# Films with (010) faces and their mean nearest-neighbour distance and surface energy

For 12 films with (010) faces, the mean nearest-neighbour distance and surface energy were calculated with CHGNet 0.3.0. The program used was the chgnet package. The table below shows the results.

| crystal | crystal structure | film | mean nearest-neighbour distance (Å) | surface energy (J/m²) |
|---|---|---|---|---|
| MgZn2Te2Se(010) | Imm2 | 8.6 Å | 2.5567 | 0.18 |
| Si2GeN4(010) | P2_1/m | 5.9 Å | 1.7042 | 1.85 |
| Zr2CoP(010) | P2_1/m | 3.6 Å | 2.3766 | 1.46 |
| MgZnO2(010) | Pmc2_1 | 5.6 Å | 1.9095 | 1.08 |
| Ba3P4(010) | Fdd2 | 18.3 Å | 2.6265 | 0.16 |
| WMo3Si8(010) | Immm | 3.9 Å | 2.5080 | 0.88 |
| Mg2Zn2CdTe5(010) | Imm2 | 6.7 Å | 2.6853 | 0.14 |
| Zn3SeS2(010) | Imm2 | 5.8 Å | 2.3228 | 0.35 |
| VCrP2(010) | Imm2 | 6.3 Å | 2.3347 | 1.58 |
| AlCo(010) | C2/m | 3.9 Å | 2.3990 | 1.71 |
| Al2Fe3Si3(010) | P-1 | 11.8 Å | 2.2961 | 0.99 |
| AlIn2SbP2(010) | Imm2 | 8.6 Å | 2.4960 | 0.22 |

When the crystals are compared by surface energy, those with a higher surface energy mostly have a smaller mean nearest-neighbour distance. AlCo(010) and Al2Fe3Si3(010) do not follow this tendency. AlCo(010) has the higher surface energy (1.71 J/m² against 0.99 J/m²), but its mean nearest-neighbour distance is larger (2.3990 Å against 2.2961 Å). The 4 crystals that contain zinc have a mean surface energy of 0.44 J/m². The mean for the other crystals is 1.11 J/m².